Crystals of three elements: band gaps

We calculated the band gaps of 15 crystals of three elements with PBE+D3, using ABINIT 10.8.3, and the results are listed below. The crystal structures had been relaxed with PBE before these calculations. We list the mean atomic mass for reference. It is obtained from the formula alone.

```
crystal,band gap (eV),mean atomic mass (u)
Ga3InN4 (P3m1),0.642,47.5
CdHgS2 (Pmn2_1),0.180,94.3
In4SbAs3 (P-43m),0.000,100.7
ZnAl2O4 (spinel),3.830,26.2
Ga3InAs4 (P3m1),0.000,78.0
CsAu3O2 (P-3m1),1.883,126.0
Ga2CS (P3m1),0.998,45.9
MgSnAs2 (P3m1),0.000,73.2
Al2InSb3 (Imm2),0.584,89.0
HgCdSe2 (Pmn2_1),0.000,117.7
CdSiN2 (P3m1),0.000,42.1
MgCdTe2 (P3m1),1.244,98.0
HgCdTe2 (P3m1),0.000,142.1
Ga3InP4 (P3m1),0.801,56.0
Ga4SbAs3 (P-43m),0.000,78.2
```

In the series Ga3InN4 0.642 eV, Ga3InP4 0.801 eV, Ga3InAs4 0.000 eV, only one element changes, moving down a group, but the band gap neither rises nor falls throughout. Knowing the mean atomic mass of one of these crystals tells you little about its band gap. As a rule, PBE+D3 underestimates band gaps relative to measurement.